This entry collects density of states near the Fermi level, maximum atomic spin moment and defect formation energy for 6 point defects in crystals that contain iron. None of the values is measured: I calculated all of them in VASP 6.6.1 with rev-vdW-DF2.

| crystal | crystal structure | defect | DOS within 0.4 eV of the Fermi level (states/eV per atom) | max. spin moment of an atom (μB) | defect formation energy (eV) |
|---|---|---|---|---|---|
| VFeTe4 | P-6m2 | Fe vacancy, cell of 23 atoms | 0.715 | 0.803 | 0.790 |
| NbFeSe4 | P-6m2 | Nb vacancy, cell of 23 atoms | 0.564 | 1.666 | 4.112 |
| FeTe | P4/nmm | Fe vacancy, cell of 31 atoms | 0.811 | 2.120 | 0.533 |
| FeI3 | P6_3/mcm | Fe vacancy, cell of 23 atoms | 1.106 | 2.824 | 0.729 |
| FeI2 | CdI2 type | Fe vacancy, cell of 23 atoms | 1.093 | 3.419 | −1.173 |
| FeRuCl6 | P-31m | Fe interstitial, cell of 25 atoms | 0.917 | 3.572 | −0.038 |

The maximum atomic spin moment ranges from 0.803 μB for the Fe vacancy in VFeTe4 to 3.572 μB for the Fe interstitial in FeRuCl6. Where one crystal has a higher defect formation energy than another, its maximum atomic spin moment is usually smaller. The Nb vacancy in NbFeSe4 has a higher defect formation energy than the Fe vacancy in VFeTe4 (4.112 eV against 0.790 eV), yet its maximum atomic spin moment is larger: 1.666 μB against 0.803 μB. The defects are neutral, and their energies are for atoms exchanged with the pure elements.